**Crystals of four elements: calculated c-axis Drude plasma energy and mean nearest-neighbour distance**

For 8 crystals of four elements, we calculated the c-axis Drude plasma energy and mean nearest-neighbour distance with PBEsol, using VASP 6.6.1, and the results are collected in the table below. The column for mean atomic mass is derived from each formula and does not depend on the calculations.

| crystal | mean atomic mass (u) | c-axis Drude plasma energy (eV) | mean nearest-neighbour distance (Å) |
|---|---|---|---|
| Ta2VCN2 (P3m1) | 75.5 | 1.2 | 2.1575 |
| Ni2Pd2SiGe (P4mm) | 71.8 | 3.3 | 2.3386 |
| Ni3PtSiGe (P3m1) | 78.6 | 4.1 | 2.3856 |
| NiIrRuGe (P4mm) | 106.2 | 4.2 | 2.5504 |
| TaWMoC3 (R3) | 82.8 | 4.4 | 2.1974 |
| TiAlNiIr (P4mm) | 81.4 | 5.4 | 2.5502 |
| SrMg2ZnIn (I4mm) | 63.3 | 5.8 | 2.8783 |
| Cu2Au2BiSb (I4mm) | 142.0 | 6.2 | 2.7040 |

As a rule, though not without exceptions, a higher c-axis Drude plasma energy goes along with a larger mean nearest-neighbour distance in this set. Compare TaWMoC3 with Ni3PtSiGe. The c-axis Drude plasma energy is higher for TaWMoC3 (4.4 eV against 4.1 eV), but the mean nearest-neighbour distance of TaWMoC3 is smaller (2.1974 Å against 2.3856 Å). The highest c-axis Drude plasma energy in the table belongs to Cu2Au2BiSb (6.2 eV), and the lowest belongs to Ta2VCN2 (1.2 eV).